# Survey of films with (010) faces: electron affinity and surface energy

For 7 films with (010) faces, the electron affinity and surface energy were calculated with PBEsol, using VASP. The table collects the results.

| crystal | crystal structure | film | electron affinity (eV) | surface energy (J/m²) |
|---|---|---|---|---|
| CaMgC2N4(010) | C2/m | 5.2 Å | 1.742 | 0.7 |
| KAgO2(010) | P2_1/c | 7.4 Å | 3.760 | 0.7 |
| MgZnO2(010) | Cm | 8.2 Å | 3.640 | 1.3 |
| MgGeAs2(010) | Pna2_1 | 8.4 Å | 4.189 | 0.5 |
| AlGa2SbAs2(010) | Imm2 | 8.3 Å | 4.102 | 0.6 |
| InAlN2(010) | Pmc2_1 | 11.5 Å | 4.225 | 1.6 |
| AlGaInP3(010) | Imm2 | 9.9 Å | 4.474 | 0.8 |

The surface energy does not follow the electron affinity in any clear way within this set. Of all entries, InAlN2(010) shows the highest surface energy and MgGeAs2(010) the lowest surface energy. With almost equal electron affinities (4.189 eV and 4.225 eV), MgGeAs2(010) and InAlN2(010) still differ clearly in surface energy, at 0.5 J/m² and 1.6 J/m².